Formation energy, band gap and volume per atom across crystals that contain hafnium

The table lists formation energy, band gap and volume per atom for 11 crystals that contain hafnium, calculated with PBEsol in VASP 6.6.1. Measured band gaps are usually larger than those from PBEsol. Whether every crystal listed here can be made is not settled by these calculations. Some are known only on paper.

```
crystal	structure	formation energy (eV/atom)	band gap (eV)	volume per atom (Å³)
ZrHfV2Si4	Pmm2	-0.51	0.000	15.326
HfSnPb3O7	I4mm	-1.88	2.039	14.712
ZrHfSnPb3O9	Pm	-2.25	2.700	14.116
SrHf2PbO6	Amm2	-3.08	3.392	13.697
Sr4Zr2HfTiO12	P4/m	-3.39	2.769	13.181
SrSc2HfO6	P4/mmm	-2.96	1.625	12.398
Hf2Al3C4	P6_3/mmc	-0.55	0.000	11.604
ZrHf2MoN4	P-6m2	-1.30	0.000	11.374
ZrHf2GeO8	R3m	-2.95	2.241	10.278
Hf2NbGeO8	C2/m	-2.75	0.000	10.244
HfTi2N3	I4/mmm	-1.94	0.000	10.120
```

Crystals with a higher formation energy mostly have a smaller band gap. Against this tendency, HfSnPb3O7 has a higher formation energy than Hf2NbGeO8 (-1.88 eV/atom against -2.75 eV/atom) and still a larger band gap (2.039 eV against 0.000 eV). Averaged over the 7 crystals that contain oxygen, the band gap is 2.109 eV. For the rest it is 0.000 eV.